Crystals that contain yttrium: mean nearest-neighbour distance and transverse speed of sound

For this exercise we computed the mean nearest-neighbour distance and transverse speed of sound of 10 crystals that contain yttrium with PET-OMat-S, using UPET 0.3.1, and collected the results in the following table.

```
crystal               mean nearest-neighbour distance (Å)  transverse speed of sound (km/s)
YTl3 (Cu3Au type)                                    3.38                               1.2
YAlIn2N4 (Cmmm)                                      2.21                               3.5
Y2TiCuO6 (P2_1/m)                                    2.02                               3.5
YPtSn (half-Heusler)                                 2.88                               1.3
Y2ScAl2N5 (C2/m)                                     2.10                               4.3
YZn (CsCl type)                                      3.10                               2.4
Y2MgS4 (P-6m2)                                       2.53                               1.8
YSc2Al3N6 (C2/m)                                     2.07                               5.1
Y6ScInN8 (R-3m)                                      2.41                               4.2
YPd3 (Cu3Au type)                                    2.92                               2.2
```

As a rule, though not without exceptions, the crystals whose mean nearest-neighbour distance is larger are those whose transverse speed of sound is lower. Contrary to this tendency, Y2ScAl2N5 has a larger mean nearest-neighbour distance than Y2TiCuO6 (2.10 Å against 2.02 Å), while its transverse speed of sound is higher (4.3 km/s against 3.5 km/s). As for the mean nearest-neighbour distance, the two ends of the range are marked by YTl3 with 3.38 Å and by Y2TiCuO6 with 2.02 Å.